This table records the density and volume per atom calculated for 7 crystals of space group R-3 that contain nitrogen. The unnamed code was used with PBEsol throughout.

```
crystal  density (g/cm³)  volume per atom (Å³)
V6WN7                8.0                   8.7
TaV6N7               7.8                   8.9
ZrV6N7               6.5                   9.0
TaRu6N7             10.6                   9.9
TaW6N7              16.2                  10.1
TaNb6N7              9.4                  10.5
Zr3CN                6.8                  14.6
```

Of the crystals in the table, Zr3CN had the largest volume per atom, at 14.6 Å³, and V6WN7 the smallest, at 8.7 Å³. No clear relation between the volume per atom and the density was seen in this table. Densities were obtained by dividing the mean atomic mass, in u, by the volume per atom, in Å³, and multiplying by 1.6605 to convert to g/cm³. A mean volume per atom of 8.9 Å³ was found for the 3 crystals that contain vanadium, compared with 11.3 Å³ for the remaining ones.